Below are calculated values of maximum atomic spin moment and maximum gap near the Fermi level for 9 point defects in crystals that contain oxygen. All calculations used LDA in VASP 6.6.1. The geometries used here come from an earlier relaxation with r2SCAN.

```
crystal      crystal structure                      defect  max. spin moment of an atom (μB)  max. gap near the Fermi level (eV)
KClO3                   P2_1/m  Te-doped, cell of 40 atoms                             0.203                                4.40
Na2MoO4                 spinel  Ta-doped, cell of 56 atoms                             0.172                                4.23
Mg2SiO4                 Cmc2_1   B-doped, cell of 42 atoms                             0.460                                3.90
HfO2                    P2_1/c  Cd-doped, cell of 24 atoms                             0.330                                3.85
Ac2BrClO2                 P4mm   S-doped, cell of 24 atoms                             0.398                                3.42
NaMgBO3                   C2/c  Pb-doped, cell of 36 atoms                             0.289                                2.29
Na2H6SeSO10                 P1  Hg-doped, cell of 40 atoms                             0.392                                2.13
Mg2GeO4                 spinel  Ag-doped, cell of 56 atoms                             0.406                                1.82
La2MgCoO6                  R-3  Ir-doped, cell of 40 atoms                             1.094                                0.58
```

- Ir-doped La2MgCoO6 has the largest maximum atomic spin moment in the table, 1.094 μB, and Ta-doped Na2MoO4 the smallest, 0.172 μB.
- Crystals with a larger maximum atomic spin moment mostly have a smaller maximum gap near the Fermi level.
- Compare B-doped Mg2SiO4 and Pb-doped NaMgBO3. The maximum atomic spin moment is 0.460 μB for B-doped Mg2SiO4 and 0.289 μB for Pb-doped NaMgBO3, and the maximum gap near the Fermi level is 3.90 eV for B-doped Mg2SiO4 and 2.29 eV for Pb-doped NaMgBO3. The crystal with the larger maximum atomic spin moment thus has the larger maximum gap near the Fermi level, against the tendency.